Crystals that contain bromine, with calculated transverse speed of sound, mean nearest-neighbour distance and Poisson's ratio

This table lists the transverse speed of sound, mean nearest-neighbour distance and Poisson's ratio of 9 crystals that contain bromine. All values were calculated with PET-MAD-S 1.6+D3(BJ) in UPET 0.3.1.

| crystal | transverse speed of sound (km/s) | mean nearest-neighbour distance (Å) | Poisson's ratio |
|---|---|---|---|
| Li5Br2Cl3 (R-3m) | 2.85 | 2.5863 | 0.2263 |
| MgSnPbBr6 (P312) | 1.61 | 2.7651 | 0.3307 |
| MgPb2Br6 (P-31m) | 1.58 | 2.7731 | 0.3247 |
| Rb2Ca2BrCl5 (Cmmm) | 2.25 | 2.8785 | 0.2796 |
| La2Br5Cl (Pm) | 1.83 | 3.0490 | 0.2904 |
| Ca4CBr4 (I4/mmm) | 2.69 | 2.7810 | 0.2571 |
| MgSn2Br6 (P-31m) | 1.66 | 2.7558 | 0.3359 |
| K2Ca2BrCl5 (Cmmm) | 1.77 | 2.8177 | 0.3736 |
| CuAg3Br4 (P-43m) | 0.71 | 2.5254 | 0.4655 |

As a rule, the transverse speed of sound is lower where the Poisson's ratio is higher. This is a tendency, not a strict law. K2Ca2BrCl5 and MgPb2Br6 are an example where the tendency fails: the Poisson's ratio of K2Ca2BrCl5 is higher (0.3736 against 0.3247), and still its transverse speed of sound, 1.77 km/s, is higher than the 1.58 km/s found for MgPb2Br6. The Poisson's ratio ranges from 0.2263 for Li5Br2Cl3 to 0.4655 for CuAg3Br4.